For 16 crystals that contain cadmium, the transverse speed of sound, elastic constant C11 and elastic constant C33 given below were calculated with PET-OMat-S using UPET. These calculations do not show whether every crystal listed can actually be made. Some are known only on paper.

| crystal | structure | transverse speed of sound (km/s) | C11 (GPa) | C33 (GPa) |
|---|---|---|---|---|
| CdP2O6 | P-31m | 4.0 | 402 | 193 |
| Al3CdNi12 | P4/mmm | 3.0 | 225 | 224 |
| Mg3CdO4 | P3m1 | 3.2 | 158 | 163 |
| CdCo2O3 | P3m1 | 2.1 | 150 | 203 |
| MnZnCd2O4 | P3m1 | 2.1 | 131 | 148 |
| CaCdO2 | P-4m2 | 2.1 | 124 | 84 |
| Ga2CdSiAs4 | I-42m | 2.6 | 90 | 85 |
| Zn3Cd3SeS5 | P3m1 | 2.2 | 86 | 108 |
| CdS | P6_3mc | 2.0 | 79 | 88 |
| ScCd2 | I4_1/amd | 1.7 | 78 | 62 |
| Cd5Hg2TeS6 | R3m | 1.7 | 72 | 82 |
| Cd4HgSe4S | R3m | 1.6 | 70 | 75 |
| MgCd4Se5 | R3m | 1.8 | 70 | 74 |
| ZnCd7Se8 | P3m1 | 1.7 | 66 | 78 |
| CrCdSe2 | R3m | 1.2 | 65 | 65 |
| MgCd5Te3Se3 | P3m1 | 1.6 | 59 | 63 |

CdP2O6 shows the highest transverse speed of sound in the table (4.0 km/s), while CrCdSe2 shows the lowest transverse speed of sound (1.2 km/s). Crystals with a higher transverse speed of sound generally have a higher elastic constant C11 as well. One departure from the trend concerns Ga2CdSiAs4 and CdCo2O3. The transverse speed of sound is 2.6 km/s for Ga2CdSiAs4 and 2.1 km/s for CdCo2O3, while the elastic constant C11 is 90 GPa and 150 GPa respectively, so the elastic constant C11 of Ga2CdSiAs4 is lower. Zn3Cd3SeS5 is a further exception when compared with MnZnCd2O4. Its transverse speed of sound is higher, 2.2 km/s versus 2.1 km/s, but its elastic constant C11 is lower, 86 GPa versus 131 GPa. A mean transverse speed of sound of 2.7 km/s applies to the 5 crystals that contain oxygen, while the rest average 1.9 km/s.